6 films that contain silicon were calculated with PBE in VASP. The table gives their work function and density of states near the Fermi level.

```
crystal          crystal structure                    film  work function (eV)  DOS within 0.2 eV of the Fermi level (states/eV per atom)
WSiGe(010)                    Fmm2                  14.0 Å                4.38                                                      0.572
TaWSi2GeSn(100)                  –  8 Å, Sn at the surface                4.52                                                      0.579
TiTaSi2Ge2(100)                 C2                   8.6 Å                4.32                                                      0.565
LaNiSi2(001)                  Cmcm                   4.1 Å                3.66                                                      0.837
W2MoSi6(001)                     –  10 Å, W at the surface                4.89                                                      0.514
Ni2HgSi(110)                P4/mmm                  16.1 Å                4.64                                                      0.468
```

W2MoSi6(001) has the largest work function in the table, 4.89 eV, and LaNiSi2(001) the smallest, 3.66 eV. Where the density of states near the Fermi level is higher, the work function is usually smaller. The trend breaks for TaWSi2GeSn(100) and TiTaSi2Ge2(100). Although the density of states near the Fermi level of TaWSi2GeSn(100) is higher, at 0.579 states/eV per atom against 0.565 states/eV per atom, its work function of 4.52 eV is larger than the 4.32 eV of TiTaSi2Ge2(100). The 3 crystals that contain tungsten have a mean work function of 4.60 eV, the others one of 4.21 eV.